Table of Fermi velocity and net spin moment per atom for crystals that contain iron

The table lists 13 crystals that contain iron with their Fermi velocity and net spin moment per atom. All values were calculated with SCAN in GPAW 26.7.0. The crystal structures were relaxed beforehand with PBE.

| crystal | structure | mean Fermi velocity (×10⁵ m/s) | net moment per atom (μB) |
|---|---|---|---|
| VFeIrGe | F-43m | 2.210 | 0.50 |
| Fe2PI | P-6m2 | 2.259 | 1.33 |
| VFeCoGe | F-43m | 2.592 | 0.50 |
| ZnCrTlFe | P4mm | 3.212 | 1.58 |
| ZnCrAlFe | P4mm | 3.761 | 1.32 |
| FeGe | P6_3/mmc | 3.776 | 1.24 |
| FePt | CsCl type | 3.810 | 1.83 |
| FeGe | NiAs type | 4.453 | 0.94 |
| FePd | P4/mmm | 5.401 | 1.75 |
| FeNi | P4/mmm | 5.404 | 1.76 |
| FePt | P4/mmm | 5.592 | 1.78 |
| FeGe | zinc blende | 5.709 | 1.34 |
| FeCo | CsCl type | 6.657 | 2.39 |

As a rule, the net spin moment per atom is larger where the Fermi velocity is higher. The rule does not always hold. Among the departures from this tendency is FeGe (zinc blende). Its Fermi velocity of 5.709 ×10⁵ m/s exceeds the 3.810 ×10⁵ m/s of FePt (CsCl type), whereas its net spin moment per atom (1.34 μB) is smaller than the 1.83 μB found for FePt (CsCl type). Going down a group changes one element in FeNi 5.404 ×10⁵ m/s, FePd 5.401 ×10⁵ m/s, FePt (P4/mmm) 5.592 ×10⁵ m/s. The Fermi velocity does not simply rise or fall.